Table of volume per atom, formation energy and density for crystals that contain sulfur

For 12 crystals that contain sulfur, we calculated the volume per atom, formation energy and density with PBE, using VASP 6.6.1, and collect the results in the following table.

| crystal | structure | volume per atom (Å³) | formation energy (eV/atom) | density (g/cm³) |
|---|---|---|---|---|
| Zr3TiS2O6 | Pm | 14.69 | -2.762 | 4.537 |
| PrMnSO2 | P4/mmm | 14.47 | -1.861 | 5.965 |
| TaNb5S4O4 | Pm | 16.90 | -1.479 | 5.878 |
| La2SnS2N2 | P-6m2 | 20.89 | -0.776 | 5.549 |
| Zn4TeSeS2 | P1 | 23.20 | -0.654 | 4.761 |
| NaS | CsCl type | 19.68 | -0.455 | 2.322 |
| Re3MoTe4S4 | R3m | 22.15 | -0.434 | 8.079 |
| Sn4Se3S | Pmmm | 27.14 | -0.420 | 5.689 |
| SiGeTeS3 | P2 | 27.58 | -0.344 | 3.256 |
| Sn3Te2S | P-3m1 | 30.02 | -0.308 | 5.931 |
| Sn4TeSeS6 | Cm | 26.15 | -0.304 | 4.624 |
| Pt3Pb2TeS | R3m | 23.83 | -0.282 | 11.541 |

The formation energy ranges from -2.762 eV/atom for Zr3TiS2O6 to -0.282 eV/atom for Pt3Pb2TeS. Looking down the table, one sees that the volume per atom mostly follows the formation energy: crystals with a higher formation energy usually have a larger volume per atom.

A comparison of Pt3Pb2TeS with SiGeTeS3 runs against this tendency: Pt3Pb2TeS has a higher formation energy (-0.282 eV/atom against -0.344 eV/atom), and yet its volume per atom, 23.83 Å³, is smaller than the 27.58 Å³ of SiGeTeS3. The 3 crystals that contain oxygen have a mean formation energy of -2.034 eV/atom, compared with -0.442 eV/atom for the remaining crystals.